Below, the table shows the effective electron mass, electronic permittivity and birefringence of 13 crystals that contain oxygen, as we calculate them with PBE in VASP 6.6.1.

| crystal | structure | electron mass (mₑ) | electronic relative permittivity | birefringence, extraordinary less ordinary index |
|---|---|---|---|---|
| NbBO4 | I4_1/amd | 6.2 | 6.0 | -0.0226 |
| ScTaO4 | I4_1/a | 1.7 | 5.3 | -0.1203 |
| Li2NbAsO6 | R3 | 1.1 | 4.4 | -0.4153 |
| SrTiO3 | R3m | 0.8 | 5.9 | -0.0621 |
| Y2SO2 | P-3m1 | 0.7 | 5.1 | -0.0133 |
| BaSrTi2O6 | P4mm | 0.6 | 5.9 | -0.1730 |
| ZrGeO4 | I-4m2 | 0.6 | 4.5 | 0.0213 |
| BaAl2B2O7 | R32 | 0.5 | 2.5 | -0.0811 |
| Sr2ZrSnO6 | I4/m | 0.5 | 4.3 | 0.0299 |
| ScAlAg2O4 | P-3m1 | 0.5 | 5.9 | -0.0811 |
| GeO2 | P3_121 | 0.4 | 3.1 | 0.0310 |
| BSbO4 | P6_422 | 0.4 | 3.5 | 0.0859 |
| MgZnGa4O8 | F-43m | 0.2 | 4.0 | 0.0000 |

As a rule, the table shows a higher electronic permittivity for crystals whose effective electron mass is larger. The trend breaks for Li2NbAsO6 and ScAlAg2O4. Although the effective electron mass of Li2NbAsO6 is larger (1.1 mₑ, compared with 0.5 mₑ for ScAlAg2O4), the electronic permittivity of Li2NbAsO6 is lower (4.4, compared with 5.9). Taking the 3 crystals that contain boron as one group, we obtain a mean effective electron mass of 2.4 mₑ. The other crystals give 0.7 mₑ. NbBO4 has the largest effective electron mass in the table (6.2 mₑ), and MgZnGa4O8 has the smallest effective electron mass (0.2 mₑ).